Calculated density of states near the Fermi level and maximum atomic spin moment for crystals that contain palladium

Take 7 crystals that contain palladium. Their density of states near the Fermi level and maximum atomic spin moment were worked out with PBEsol in GPAW 26.7.0, and that is what the table shows. We didn't calculate the mean atomic mass. You can read it off the chemical formula.

| crystal | mean atomic mass (u) | DOS within 0.2 eV of the Fermi level (states/eV per atom) | max. spin moment of an atom (μB) |
|---|---|---|---|
| MnPd2Sb (Heusler) | 97.38 | 0.4 | 3.80 |
| MnFe2Pd3 (Pmmm) | 80.98 | 0.6 | 3.57 |
| FePdPt2 (I4/mmm) | 138.11 | 0.9 | 3.09 |
| MnNi3PdPt3 (P4mm) | 115.33 | 1.3 | 3.06 |
| FeNi3Pd2 (P4mm) | 74.13 | 1.4 | 2.74 |
| Ni2PdPt2 (Imm2) | 122.79 | 1.6 | 0.83 |
| Ni3Pd (Cu3Au type) | 70.62 | 1.6 | 0.74 |

On the whole, the larger the maximum atomic spin moment, the lower the density of states near the Fermi level, as a rule rather than without fail.